## Worked example: formation energy, mean nearest-neighbour distance, minimum direct gap and effective electron mass of crystals that contain cadmium

The following table contains calculated values of formation energy, mean nearest-neighbour distance, minimum direct gap and effective electron mass for 12 crystals that contain cadmium. The calculations were carried out in VASP with r2SCAN.

```
crystal                    formation energy (eV/atom)  mean nearest-neighbour distance (Å)  minimum direct gap (eV)  electron mass (mₑ)
Cd6TeSe5 (Cm)                                   -0.71                                 2.67                    0.829                 0.1
ZnCd4Te4Se (R3m)                                -0.58                                 2.73                    0.874                 0.1
Cd6TeSe2S3 (Cm)                                 -0.73                                 2.60                    0.935                 0.1
ZnCd4Se5 (I-4m2)                                -0.76                                 2.60                    1.105                 0.1
CdHg5Se6 (P1)                                   -0.31                                 2.53                    1.121                 0.5
CsCdHCO3 (P-6m2)                                -1.20                                 1.76                    1.193                 0.4
MgZnCdO3 (Cm)                                   -1.91                                 2.00                    1.245                 0.2
Cd2GeSn2O8 (C2/m)                               -1.57                                 1.99                    1.315                 0.2
Mg4Cd3O7 (Imm2)                                 -2.15                                 2.02                    1.696                 0.3
Mg4CdSe5 (R3m)                                  -1.32                                 2.58                    2.264                 0.2
CdSiGeSnO7 (P1)                                 -2.10                                 1.76                    3.226                 0.3
CsCdF3 (cubic perovskite)                       -2.73                                 2.43                    5.261                 0.4
```

When the crystals are compared in pairs, the one with the higher formation energy usually has the smaller minimum direct gap. Not all crystals follow the trend, as CdHg5Se6 and Cd6TeSe5 show. The formation energy is higher for CdHg5Se6 (-0.31 eV/atom versus -0.71 eV/atom), but the minimum direct gap of CdHg5Se6, 1.121 eV, is larger than that of Cd6TeSe5, 0.829 eV. A second case of this kind is given by Mg4CdSe5 and MgZnCdO3. The formation energy is -1.32 eV/atom for Mg4CdSe5 and -1.91 eV/atom for MgZnCdO3, so it is higher for Mg4CdSe5. The minimum direct gap, however, is 2.264 eV for Mg4CdSe5 and 1.245 eV for MgZnCdO3, which means that it is larger for Mg4CdSe5. The highest formation energy in the table is found for CdHg5Se6 (-0.31 eV/atom), and the lowest formation energy for CsCdF3 (-2.73 eV/atom).

Calculations like these are not able to show that every one of these crystals can be made. A number of them exist only on paper.